Calculated volume per atom and refractive index at 589 nm for crystals that contain scandium

The table below lists the volume per atom and refractive index at 589 nm of 15 crystals that contain scandium. All values were calculated with r2SCAN in VASP 6.6.1.

```
crystal,volume per atom (Å³),refractive index at 589 nm
Sc2In2N3F3 (C2),13.619,2.48
ScAg2BiS4 (P2/m),20.915,4.67
ScGa3N4 (P-43m),12.191,2.54
ScN (zinc blende),14.568,2.71
Sc2TaNbO8 (P2),11.707,2.30
Sc2In2P3F3 (C2),20.354,3.52
Sc2CuAgS4 (I-4),22.430,3.41
Sc2Ge2O7 (C2/m),12.553,1.92
ScInAg2S4 (P2/m),23.188,2.99
ScAg2AsS4 (P2/m),19.178,4.24
ScAl2Ag3O6 (C2/m),11.870,2.49
ScCuS2 (I-42d),20.906,3.78
ScTaSn2O6 (Fm-3m),13.365,2.93
La2ScAlO6 (R-3),12.078,2.18
Sc2AlAg3O6 (C2/m),12.845,2.49
```

The refractive index at 589 nm ranges from 1.92 for Sc2Ge2O7 to 4.67 for ScAg2BiS4. As a rule, crystals with a higher refractive index at 589 nm also have a larger volume per atom, though the tendency is not strict. Compare ScAg2AsS4 with ScInAg2S4: the refractive index at 589 nm of ScAg2AsS4 is higher (4.24 against 2.99), while its volume per atom is smaller (19.178 Å³ against 23.188 Å³). This runs against the tendency. Another case that does not follow the tendency involves ScGa3N4 and Sc2In2N3F3. With 2.54, the refractive index at 589 nm of ScGa3N4 is higher than the 2.48 of Sc2In2N3F3, while the volume per atom of ScGa3N4 is smaller, 12.191 Å³ against 13.619 Å³. A mean refractive index at 589 nm of 3.82 is found for the 5 crystals that contain sulfur, against 2.56 for all other crystals in the table.